Calculated values of band gap and mean nearest-neighbour distance follow for 10 films that contain arsenic. Method: PBEsol. Program: unnamed code.

```
crystal	crystal structure	film	band gap (eV)	mean nearest-neighbour distance (Å)
Y2Sc3As5(001)	–	14 Å, Y at the surface	0.000	2.700
Ga2In2AsN3(11-20)	R3m	7.1 Å	0.376	2.014
ScAs(001)	rock salt	10.8 Å	0.000	2.668
Lu2Sc3As5(001)	–	14 Å, Lu at the surface	0.000	2.699
AlInSbAs(11-20)	P3m1	17.3 Å	0.560	2.546
In20As3P15N2(11-20)	–	10 Å, N at the surface	0.761	2.465
In4AsP3(11-20)	–	10 Å, As at the surface	0.935	2.540
Sc3Ti2As5(001)	–	14 Å, Ti at the surface	0.000	2.580
PtAs(10-10)	NiAs type	13.4 Å	0.000	2.572
In20Sb2As3P15(11-20)	–	10 Å, Sb at the surface	0.892	2.544
```

A larger band gap tends to go with a smaller mean nearest-neighbour distance, though not in every case. In20Sb2As3P15(11-20) and Ga2In2AsN3(11-20) are an exception. The band gap of In20Sb2As3P15(11-20), 0.892 eV, exceeds that of Ga2In2AsN3(11-20), 0.376 eV, yet the mean nearest-neighbour distance of In20Sb2As3P15(11-20) is larger: 2.544 Å against 2.014 Å. Taking the 3 crystals that contain phosphorus, the band gap averages 0.863 eV, against 0.134 eV for the remainder.